Results for point defects in crystals that contain titanium: change in volume per atom, distance to the site's neighbours and density of states near the Fermi level

For each of 11 point defects in crystals that contain titanium, the change in volume per atom, distance to the site's neighbours and density of states near the Fermi level were calculated with PBEsol using GPAW and are given in the table below.

\begin{tabular}{lrrrrr}
\hline
crystal & crystal structure & defect & change in volume (\%) & mean distance to neighbours (Å) & DOS within 0.4 eV of the Fermi level (states/eV per atom) \\
\hline
Ti2Ga2GeSn & P4mm & As-doped, cell of 24 atoms & -1.431 & 2.7666 & 0.5 \\
TiCrB4 & P6/mmm & 25\% C & -1.181 & 1.6891 & 0.5 \\
TiNbAl6 & C2/m & 16.7\% Zn & -1.065 & 2.7931 & 0.4 \\
ZrTiSi4 & F222 & 25\% W & -0.957 & 2.7307 & 0.3 \\
TiC & rock salt & N-doped, cell of 32 atoms & -0.403 & 2.1439 & 0.2 \\
Ti5Ga3 & P6\_3/mcm & 16.7\% Zn & -0.333 & 2.7611 & 1.1 \\
Ti2AlC & P6\_3/mmc & 12.5\% Zn & -0.069 & 2.9513 & 0.4 \\
Ti2TaAlC2 & P6\_3mc & 25\% Nb & 0.065 & 2.1322 & 0.3 \\
Ti2SiGe & C2/m & 25\% As & 2.096 & 2.8467 & 0.6 \\
Ti3TaSi4 & Pmmm & 16.7\% Hf & 2.713 & 2.8391 & 0.6 \\
TiTa3Al2C2 & P3m1 & Ge-doped, cell of 32 atoms & 3.616 & 2.3703 & 0.4 \\
\hline
\end{tabular}

Of all entries, Ge-doped TiTa3Al2C2 has the largest change in volume per atom (3.616 %). The smallest belongs to As-doped Ti2Ga2GeSn (−1.431 %). The data give no clear link between the change in volume per atom and the distance to the site's neighbours. Averaged over the 3 crystals that contain tantalum, the change in volume per atom is 2.131 %. Over the remaining crystals it is −0.418 %.